Gap between filled and empty levels, defect formation energy and maximum shift of a host atom of point defects in crystals that contain germanium: Calculated Values

This table covers 7 point defects in crystals that contain germanium. Their gap between filled and empty levels, defect formation energy and maximum shift of a host atom come from r2SCAN+D3(BJ) calculations run in VASP 6.6.1.

| crystal | crystal structure | defect | gap between filled and empty levels (eV) | defect formation energy (eV) | max. shift of a host atom (Å) |
|---|---|---|---|---|---|
| Mg8SiGe3 | Pm-3m | Si-on-Ge antisite, cell of 24 atoms | 0.325 | 0.5 | 0.00 |
| GeSn3Se4S4 | P-3m1 | Ge interstitial, cell of 37 atoms | 0.000 | 1.1 | 0.21 |
| GeSnSe2S2 | C2/m | Se vacancy, cell of 35 atoms | 0.000 | 1.6 | 0.35 |
| GeSnSe3S | P3m1 | Sn-on-Ge antisite, cell of 24 atoms | 0.433 | -0.7 | 0.10 |
| GeSiC2 | R3m | Ge vacancy, cell of 27 atoms | 0.000 | 4.5 | 0.16 |
| GeSnS4 | P3m1 | Sn-on-Ge antisite, cell of 24 atoms | 1.054 | -0.8 | 0.10 |
| GaGeTe | R-3m | Te-on-Ge antisite, cell of 24 atoms | 0.000 | 1.7 | 0.35 |

The defect formation energy ranges from -0.8 eV for the Sn-on-Ge antisite in GeSnS4 to 4.5 eV for the Ge vacancy in GeSiC2. Crystals with a larger gap between filled and empty levels mostly have a lower defect formation energy. The 4 crystals that contain sulfur have a mean defect formation energy of 0.3 eV, the others one of 2.2 eV. Defect energies are for neutral defects and for atoms exchanged with the pure elements.